This memo covers 8 point defects in crystals that contain chlorine. Their defect formation energy, outward shift of the neighbours, gap between filled and empty levels and maximum shift of a host atom were calculated with VASP using PBE+D3(BJ), and the results are tabulated below.

| crystal | crystal structure | defect | defect formation energy (eV) | mean outward shift of neighbours (Å) | gap between filled and empty levels (eV) | max. shift of a host atom (Å) |
|---|---|---|---|---|---|---|
| Ag4I3Cl | P3m1 | Ag vacancy (site 1 of 4), cell of 31 atoms | 0.7 | -0.12 | 0.000 | 0.22 |
| BiTeCl | P6_3mc | Bi-on-Te antisite, −1% biaxial strain in the (0001) plane, cell of 24 atoms | 1.4 | -0.03 | 0.000 | 0.07 |
| ZrNCl | R-3m | Cl vacancy, cell of 23 atoms | 3.7 | -0.01 | 0.000 | 0.10 |
| MgCl2 | R-3m | Mg vacancy, +2% biaxial strain in the (0001) plane, cell of 35 atoms | 2.0 | 0.02 | 0.000 | 0.09 |
| WMoP2Cl2 | P3m1 | W vacancy, cell of 23 atoms | 2.1 | -0.11 | 0.186 | 0.20 |
| HfNCl | Pmmn | Cl-on-N antisite, cell of 24 atoms | 1.9 | 0.05 | 0.544 | 0.41 |
| CuBiSCl2 | Cmcm | S vacancy, cell of 29 atoms | 2.8 | 0.48 | 0.591 | 0.88 |
| HfCl4 | P2/c | Cl vacancy (2-fold site), cell of 29 atoms | 4.0 | -0.04 | 0.993 | 0.78 |

A larger gap between filled and empty levels tends to go with a larger maximum shift of a host atom, although not in every case. This does not hold for every pair. The W vacancy in WMoP2Cl2 has the larger gap between filled and empty levels (0.186 eV against 0.000 eV for the Ag vacancy in Ag4I3Cl), yet its maximum shift of a host atom is smaller: 0.20 Å against 0.22 Å.

Only neutral defects are considered. Their energies assume exchange of atoms with the pure elements.